**Debye temperature and shear modulus for crystals that contain selenium**

Using VASP 6.6.1 with PBEsol, we calculated the Debye temperature and shear modulus of 15 crystals that contain selenium, and the results are collected in the table. The mean atomic mass needs no calculation beyond the formula itself.

| crystal | structure | elastic Debye temperature (K) | shear modulus (GPa) | mean atomic mass (u) |
|---|---|---|---|---|
| GeSnSe4 | I-4 | 147.99 | 9 | 84.54 |
| Hg4Se3S | P-4m2 | 149.44 | 14 | 133.92 |
| LiTlSe2 | I-42d | 156.84 | 11 | 92.32 |
| MgHgSe2 | P-6m2 | 164.47 | 13 | 95.71 |
| LiInCd2Se4 | I-42m | 185.47 | 14 | 82.81 |
| AlInCdSe4 | I-4 | 210.53 | 18 | 81.44 |
| Zn3CdTe3Se | Pmm2 | 213.67 | 22 | 96.29 |
| BaTiSe3 | P3m1 | 218.61 | 20 | 84.42 |
| CdCuAgSiSe4 | I-4 | 221.10 | 20 | 78.47 |
| Zn2CdHgSe2S2 | P3m1 | 221.30 | 21 | 83.23 |
| Ga2AgAsSe2 | I-4m2 | 238.99 | 24 | 80.03 |
| Sr4TeSe3 | Pm-3m | 249.24 | 27 | 89.37 |
| Na8Se3O | Pm-3m | 264.07 | 13 | 36.40 |
| Sn3SeS2 | P-3m1 | 275.74 | 33 | 83.20 |
| Fe2Se3S | Pm | 524.31 | 108 | 63.44 |

Debye temperature and shear modulus tend to rise together here: where the Debye temperature is higher, the shear modulus is usually higher too. Na8Se3O and Zn3CdTe3Se run against this tendency: Na8Se3O has the higher Debye temperature of the two (264.07 K against 213.67 K), yet its shear modulus is lower (13 GPa against 22 GPa). Among all entries, Fe2Se3S shows the highest shear modulus (108 GPa) and GeSnSe4 the lowest (9 GPa).

Whether every one of these crystals can be made is not shown by calculations like these, and some exist only on paper.